The mean nearest-neighbour distance, work function and density of states near the Fermi level of films with (10-10) faces

The table below lists the mean nearest-neighbour distance, work function and density of states near the Fermi level of 11 films with (10-10) faces, all of which I calculated with PBEsol in VASP 6.6.1.

```json
[
  {"crystal": "Al2PN(10-10)", "crystal structure": "R-3m", "film": "5.4 Å", "mean nearest-neighbour distance (Å)": 2.04, "work function (eV)": 4.69, "DOS within 0.2 eV of the Fermi level (states/eV per atom)": 0.2},
  {"crystal": "Ta3Mo2N5(10-10)", "crystal structure": "–", "film": "8 Å, Mo at the surface", "mean nearest-neighbour distance (Å)": 2.05, "work function (eV)": 4.39, "DOS within 0.2 eV of the Fermi level (states/eV per atom)": 0.6},
  {"crystal": "AlNi(10-10)", "crystal structure": "R-3m", "film": "3.9 Å", "mean nearest-neighbour distance (Å)": 2.38, "work function (eV)": 4.53, "DOS within 0.2 eV of the Fermi level (states/eV per atom)": 0.7},
  {"crystal": "CoSn(10-10)", "crystal structure": "P6/mmm", "film": "12.1 Å", "mean nearest-neighbour distance (Å)": 2.51, "work function (eV)": 4.25, "DOS within 0.2 eV of the Fermi level (states/eV per atom)": 0.8},
  {"crystal": "ZnNiTe2(10-10)", "crystal structure": "P-3m1", "film": "3.7 Å", "mean nearest-neighbour distance (Å)": 2.59, "work function (eV)": 4.51, "DOS within 0.2 eV of the Fermi level (states/eV per atom)": 0.5},
  {"crystal": "CuAuSn2(10-10)", "crystal structure": "–", "film": "7 Å, Sn at the surface", "mean nearest-neighbour distance (Å)": 2.64, "work function (eV)": 4.26, "DOS within 0.2 eV of the Fermi level (states/eV per atom)": 0.5},
  {"crystal": "Os(10-10)", "crystal structure": "hcp", "film": "14.2 Å", "mean nearest-neighbour distance (Å)": 2.65, "work function (eV)": 5.23, "DOS within 0.2 eV of the Fermi level (states/eV per atom)": 1.0},
  {"crystal": "ZrAl2(10-10)", "crystal structure": "P6_3/mmc", "film": "9.1 Å", "mean nearest-neighbour distance (Å)": 2.73, "work function (eV)": 3.86, "DOS within 0.2 eV of the Fermi level (states/eV per atom)": 0.6},
  {"crystal": "Hf(10-10)", "crystal structure": "hcp", "film": "16.4 Å", "mean nearest-neighbour distance (Å)": 3.06, "work function (eV)": 3.99, "DOS within 0.2 eV of the Fermi level (states/eV per atom)": 1.1},
  {"crystal": "Mg(10-10)", "crystal structure": "hcp", "film": "5.5 Å", "mean nearest-neighbour distance (Å)": 3.09, "work function (eV)": 3.77, "DOS within 0.2 eV of the Fermi level (states/eV per atom)": 0.5},
  {"crystal": "In(10-10)", "crystal structure": "hcp", "film": "11.6 Å", "mean nearest-neighbour distance (Å)": 3.23, "work function (eV)": 3.88, "DOS within 0.2 eV of the Fermi level (states/eV per atom)": 0.5}
]
```

The mean nearest-neighbour distance and the work function mostly move in opposite directions: when the mean nearest-neighbour distance is larger, the work function is usually smaller. An example that breaks the pattern is Os(10-10) compared with Ta3Mo2N5(10-10). Its mean nearest-neighbour distance (2.65 Å) is larger than that of Ta3Mo2N5(10-10) (2.05 Å), and still its work function (5.23 eV) is larger than the 4.39 eV of Ta3Mo2N5(10-10). At the top of the range for mean nearest-neighbour distance is In(10-10) with 3.23 Å, and at the bottom is Al2PN(10-10) with 2.04 Å.